**Results for crystals of space group Imm2 that contain silicon: lattice parameter a and density**

Listed below are 6 crystals of space group Imm2 that contain silicon together with their lattice parameter a and density. These quantities were computed with revPBE, and the calculations were run in SIESTA. Of the quantities listed, the mean atomic mass alone is taken from the formula and not from the calculations.

```
crystal    a (Å)  mean atomic mass (u)  density (g/cm³)
NiPtRuSi6   3.95                    58             6.36
SiGe        4.01                    50             3.68
NiIrRuSi6   3.94                    58             6.42
SiSn        4.27                    73             4.27
CoNiRuSi6   3.85                    43             5.09
SiC         2.84                    20             3.06
```

The lattice parameter a and the mean atomic mass vary largely in the same direction: a larger lattice parameter a usually coincides with a higher mean atomic mass. A counterexample is provided by SiGe and NiIrRuSi6. With a lattice parameter a of 4.01 Å, SiGe exceeds the 3.94 Å of NiIrRuSi6 in this respect, yet its mean atomic mass is lower: 50 u, as opposed to 58 u for NiIrRuSi6. Among the crystals in the table, SiSn has the largest lattice parameter a, at 4.27 Å, and SiC has the smallest lattice parameter a, at 2.84 Å.